The elastic constant C11 and shear modulus of crystals that contain phosphorus

The following table gathers calculated elastic constant C11 and shear modulus for 11 crystals that contain phosphorus. The calculations were performed in UPET at the PET-MAD-S 1.6 level. It should be borne in mind that the mean atomic mass follows from the formula rather than from the calculations.

```
crystal       structure  C11 (GPa)  mean atomic mass (u)  shear modulus (GPa)
In2AsP              R3m     101.51                 83.88                26.40
Mg3P2             P-3m1     131.21                 26.97                34.81
MgCd2AsP           P3m1      97.30                 71.00                17.09
AlIn5P6           P-4m2     117.14                 65.58                32.48
AlIn2SbP2         I-4m2     104.65                 73.39                28.70
GaP         zinc blende     122.75                 50.35                49.71
In4P3N              R3m     124.02                 70.78                33.48
LuCuPF              R3m     216.11                 72.12                54.31
In2AsP             P3m1      99.73                 83.88                27.71
In5BiSb3P           R3m      75.79                117.93                21.20
Al8Sb3AsP4          R3m     115.41                 48.75                35.55
```

The shear modulus is highest for LuCuPF, with 54.31 GPa, and lowest for MgCd2AsP, with 17.09 GPa. In most cases, the crystal with the higher shear modulus of a given pair is also the one with the higher elastic constant C11. The tendency does not hold for GaP and Mg3P2. Although the shear modulus of GaP is higher (49.71 GPa as against 34.81 GPa), its elastic constant C11 of 122.75 GPa is lower than the 131.21 GPa of Mg3P2. The tendency is also broken by Al8Sb3AsP4 and In4P3N. Of the two, Al8Sb3AsP4 has the higher shear modulus, 35.55 GPa as against 33.48 GPa, while its elastic constant C11 (115.41 GPa) is nonetheless lower than that of In4P3N (124.02 GPa).